**Films with (11-20) faces that contain phosphorus compared by surface energy, band gap, electron affinity and ionisation energy**

Listed here are 10 films with (11-20) faces that contain phosphorus together with their surface energy, band gap, electron affinity and ionisation energy, each obtained from an r2SCAN calculation in the unnamed code.

| crystal | crystal structure | film | surface energy (J/m²) | band gap (eV) | electron affinity (eV) | ionisation energy (eV) |
|---|---|---|---|---|---|---|
| In3AsP2(11-20) | P3m1 | 6.2 Å | 0.70 | 0.867 | 4.458 | 5.3 |
| Ga5As3P2(11-20) | R3m | 7.9 Å | 0.76 | 1.371 | 3.991 | 5.4 |
| CsCd4P3(11-20) | R-3m | 6.5 Å | 0.50 | 0.540 | 3.666 | 4.2 |
| Al4GaAs4P(11-20) | R3m | 8.0 Å | 0.84 | 1.504 | 4.118 | 5.6 |
| ZnAlPS(11-20) | R3m | 17.2 Å | 0.79 | 2.244 | 3.802 | 6.0 |
| AlInP2(11-20) | P3m1 | 18.0 Å | 0.72 | 1.634 | 3.819 | 5.5 |
| InP(11-20) | wurtzite | 6.3 Å | 0.70 | 1.562 | 4.132 | 5.7 |
| In3P2N(11-20) | P3m1 | 5.9 Å | 0.68 | 0.772 | 4.428 | 5.2 |
| Ga4SbAsP2(11-20) | R3m | 10.2 Å | 0.63 | 0.888 | 4.167 | 5.1 |
| AlP(11-20) | wurtzite | 5.8 Å | 1.01 | 1.657 | 4.343 | 6.0 |

Sorting the table by surface energy shows the ionisation energy changing in the same direction in most cases, if not in all. Compare Ga5As3P2(11-20) with InP(11-20). The former has the higher surface energy, 0.76 J/m² against 0.70 J/m², but its ionisation energy is lower, 5.4 eV against 5.7 eV. No crystal here exceeds AlP(11-20) in surface energy, and none falls below CsCd4P3(11-20), whose value of 0.50 J/m² compares with 1.01 J/m² for AlP(11-20).